### Computed band gaps for a set of crystals that contain titanium

The band gaps shown for these 13 crystals that contain titanium are calculated values, obtained with LDA+U in VASP. The structures themselves come from an earlier relaxation with r2SCAN. No calculation is behind the mean atomic mass. The formula of each crystal determines it.

```
crystal              band gap (eV)  mean atomic mass (u)
SrTiO3 (R-3)                  4.12                 36.70
BaTiO3 (R-3)                  3.90                 46.64
Ba2TiSnO6 (Fm-3m)             2.94                 53.72
Ba2HfTiO6 (Fm-3m)             2.73                 59.70
SrCaTi2O6 (Imm2)              2.61                 31.94
TiO2 (I4_1/amd)               2.59                 26.62
Mg2TiGeO6 (C2/m)              2.54                 26.51
Ba2Ti3PbO9 (P-3m1)            2.25                 51.30
Hf2TiVO8 (Cm)                 2.23                 48.65
HfTi2SiO8 (C2/m)              2.17                 35.86
HfTiPb2O6 (P4/mmm)            1.97                 73.68
Ti3CuAgP6TeO24 (R3)           1.87                 28.12
Sr2TiNbO6 (P4/mmm)            0.00                 41.20
```

There is no obvious trend linking band gap to mean atomic mass among these crystals. Of all the crystals listed, SrTiO3 has the largest band gap (4.12 eV) and Sr2TiNbO6 the smallest band gap (0.00 eV).